The electronic permittivity and density of 8 crystals of space group Cm were calculated with PBEsol in the unnamed code, and the results are collected in the following table.

\begin{tabular}{lrr}
\hline
crystal & electronic relative permittivity & density (g/cm³) \\
\hline
Ga4AsP3 & 11.3 & 4.48 \\
Al3GaAsP3 & 9.2 & 3.16 \\
Sc2AlInN4 & 8.7 & 5.52 \\
Sc2AlIn2N5 & 8.6 & 6.19 \\
Mg2Zr3TiO10 & 4.3 & 4.28 \\
CuAg2C3S3N3 & 4.2 & 3.17 \\
Ca3NbVO8 & 3.8 & 3.65 \\
Cs2LiGaHF5 & 2.4 & 4.35 \\
\hline
\end{tabular}

The density is highest for Sc2AlIn2N5, at 6.19 g/cm³, and lowest for Al3GaAsP3, at 3.16 g/cm³. If we compare the density with the electronic permittivity, no clear pattern emerges from these crystals. Although the density of Al3GaAsP3 (3.16 g/cm³) is close to that of CuAg2C3S3N3 (3.17 g/cm³), the two crystals differ clearly in electronic permittivity, with 9.2 and 4.2. It should be kept in mind that such calculations cannot tell us whether every one of these crystals can be made. Some are known only on paper.